Computed minimum direct gaps of crystals that contain silicon

The minimum direct gaps shown in the table for 9 crystals that contain silicon are not measured but computed, using TPSS as implemented in VASP 6.6.1. It should be kept in mind that the geometries come from a prior relaxation with r2SCAN. Unlike the other columns, the mean atomic mass is not computed from the calculations. It is fixed by the formula alone.

<table>
<tr><th>crystal</th><th>mean atomic mass (u)</th><th>minimum direct gap (eV)</th></tr>
<tr><td>Ru2SiGe (P2_1)</td><td>75.7</td><td>0.302</td></tr>
<tr><td>HfSiGePbO8 (P-1)</td><td>51.2</td><td>1.393</td></tr>
<tr><td>FeSi (P2_13)</td><td>42.0</td><td>0.231</td></tr>
<tr><td>ZrSiC2 (P3m1)</td><td>35.8</td><td>0.356</td></tr>
<tr><td>Si7Ge (P-4m2)</td><td>33.7</td><td>0.715</td></tr>
<tr><td>Si4SnC5 (Cm)</td><td>29.1</td><td>1.293</td></tr>
<tr><td>Ti2SiGeO8 (Immm)</td><td>27.0</td><td>1.288</td></tr>
<tr><td>Si3GeO8 (C2)</td><td>23.7</td><td>5.188</td></tr>
<tr><td>SiO2 (P4_12_12)</td><td>20.0</td><td>6.093</td></tr>
</table>

SiO2 stands out with a minimum direct gap of 6.093 eV, the largest in the table, while the minimum direct gap of FeSi, at 0.231 eV, is the smallest. The table suggests that the mean atomic mass runs against the minimum direct gap, so that a larger minimum direct gap generally goes along with a lower mean atomic mass. HfSiGePbO8 and Si7Ge run against this tendency. HfSiGePbO8 has the larger minimum direct gap (1.393 eV against 0.715 eV), while its mean atomic mass of 51.2 u is higher than the 33.7 u of Si7Ge. A mean minimum direct gap of 3.490 eV is found for the 4 crystals that contain oxygen, against 0.579 eV for all the rest.